We calculated the effective hole mass and minimum direct gap of 10 crystals that contain oxygen. The method was SCAN, and the program was VASP. The atomic positions and cells had been relaxed with r2SCAN before these runs.

```
crystal               hole mass (mₑ)  minimum direct gap (eV)
KBe2BCl2O3 (R32)                 2.1                    6.338
LaScB2O6 (R-3)                   1.9                    5.323
Mg2SiH2O5 (Imm2)                 6.6                    5.252
KYHf2O6 (Amm2)                   1.6                    4.937
HfSi2GeO8 (P3m1)                 2.0                    4.727
YHf2TaO8 (I-4)                   1.9                    4.421
KLaHf2O6 (Amm2)                  1.4                    4.268
Ba2TiSnO6 (P4/mmm)               1.2                    3.263
Sr2TaAlO6 (P4/mmm)               1.3                    1.990
LaGeNO2 (I2_12_12_1)             1.2                    0.375
```

In most cases, a crystal with a larger minimum direct gap also has a larger effective hole mass. This is a tendency, not a law. HfSi2GeO8 and LaScB2O6 are a counterexample. With 5.323 eV against 4.727 eV, LaScB2O6 has the larger minimum direct gap. But its effective hole mass is smaller: 1.9 mₑ, against 2.0 mₑ for HfSi2GeO8. Compare LaScB2O6 with Mg2SiH2O5. Their minimum direct gap is close, 5.323 eV and 5.252 eV. But the effective hole mass is 1.9 mₑ for LaScB2O6 and 6.6 mₑ for Mg2SiH2O5.